Maximum atomic spin moment and maximum shift of a host atom for a set of point defects in crystals that contain gallium

The table lists the maximum atomic spin moment and maximum shift of a host atom of 7 point defects in crystals that contain gallium, calculated with PBE in the unnamed plane-wave code.

```
crystal    crystal structure                                      defect  max. spin moment of an atom (μB)  max. shift of a host atom (Å)
Ga4AsP3                 Amm2  Ga vacancy (next to 4 P), cell of 31 atoms                             0.095                           0.09
LaSc2GaO6                 R3            H interstitial, cell of 41 atoms                             0.123                           0.25
Ga4Sb2AsP                 Pm            P interstitial, cell of 33 atoms                             0.161                           1.51
AlGaCu2O4              P-3m1                Ga vacancy, cell of 31 atoms                             0.227                           0.13
AlGa2N3               P6_3mc                Al vacancy, cell of 47 atoms                             0.518                           0.28
Sc3GaO6                  R-3  Sc vacancy (site 2 of 2), cell of 39 atoms                             0.519                           0.25
GaInCu2O4              P-6m2         Cu-on-In antisite, cell of 48 atoms                             0.780                           0.11
```

There is no obvious connection here between the maximum atomic spin moment and the maximum shift of a host atom. Among these crystals, the maximum shift of a host atom is largest for the P interstitial in Ga4Sb2AsP and smallest for the Ga vacancy in Ga4AsP3, at 1.51 Å and 0.09 Å respectively.